Band gaps for a set of crystals that contain magnesium

This table holds calculated band gaps for 8 crystals that contain magnesium. The calculations used RPBE and were run in VASP 6.6.1. Structures were taken from an earlier relaxation with PBEsol. The mean atomic mass needs no calculation. It is fixed by the formula.

```json
[
  {"crystal": "MgCo6Si5Ge", "structure": "P-6m2", "band gap (eV)": 0.0, "mean atomic mass (u)": 45.5},
  {"crystal": "MgCo6Si4Ge2", "structure": "P3m1", "band gap (eV)": 0.0, "mean atomic mass (u)": 48.9},
  {"crystal": "MgCo6Ge6", "structure": "P6/mmm", "band gap (eV)": 0.0, "mean atomic mass (u)": 62.6},
  {"crystal": "MgTiAu2Ge2", "structure": "R3m", "band gap (eV)": 0.2, "mean atomic mass (u)": 101.9},
  {"crystal": "MgGeO3", "structure": "C2/c", "band gap (eV)": 2.8, "mean atomic mass (u)": 29.0},
  {"crystal": "Mg3ZnO4", "structure": "C2/m", "band gap (eV)": 3.3, "mean atomic mass (u)": 25.3},
  {"crystal": "MgSiN2", "structure": "I-42d", "band gap (eV)": 3.6, "mean atomic mass (u)": 20.1},
  {"crystal": "MgSiN2", "structure": "R-3m", "band gap (eV)": 4.4, "mean atomic mass (u)": 20.1}
]
```

Mean band gap: 0.6 eV for the 5 crystals that contain germanium, 3.8 eV for the rest. A higher mean atomic mass tends to go with a smaller band gap. This is a tendency, not a strict rule. An exception: MgTiAu2Ge2 has a higher mean atomic mass than MgCo6Si5Ge (101.9 u against 45.5 u), yet its band gap of 0.2 eV is larger than the 0.0 eV of MgCo6Si5Ge. With RPBE, the calculated band gaps are usually below the measured ones.